**Work function and density of states near the Fermi level of films that contain gold**

Here we have calculated the work function and density of states near the Fermi level for 6 films that contain gold, using AM05 as the method and SIESTA as the program, and collected the results in a table. Before these calculations, the crystal structures had already been relaxed with a different method, PBEsol.

| crystal | crystal structure | film | work function (eV) | DOS within 0.2 eV of the Fermi level (states/eV per atom) |
|---|---|---|---|---|
| Li2GaAu(110) | F-43m | 6.5 Å | 3.429 | 0.37 |
| In4Au(100) | C2/m | 12.1 Å | 3.858 | 0.41 |
| InAu3BiSb(010) | P2_1/m | 8.2 Å | 3.889 | 0.34 |
| AgAuPdSn(100) | Pmn2_1 | 4.7 Å | 4.442 | 0.46 |
| TiAu2(001) | I4/mmm | 16.9 Å | 4.966 | 1.01 |
| CoAu(111) | – | 8 Å, Au at the surface | 5.279 | 0.42 |

If we sort the table by density of states near the Fermi level, TiAu2(001) comes out on top with 1.01 states/eV per atom, and InAu3BiSb(010) sits at the bottom with 0.34 states/eV per atom. The density of states near the Fermi level and the work function generally go up together here: where the density of states near the Fermi level is higher, the work function is usually larger too. An exception can be found in Li2GaAu(110) and InAu3BiSb(010). With 0.37 states/eV per atom, Li2GaAu(110) has a higher density of states near the Fermi level than InAu3BiSb(010) with 0.34 states/eV per atom, yet its work function (3.429 eV) is smaller than the work function of InAu3BiSb(010) (3.889 eV).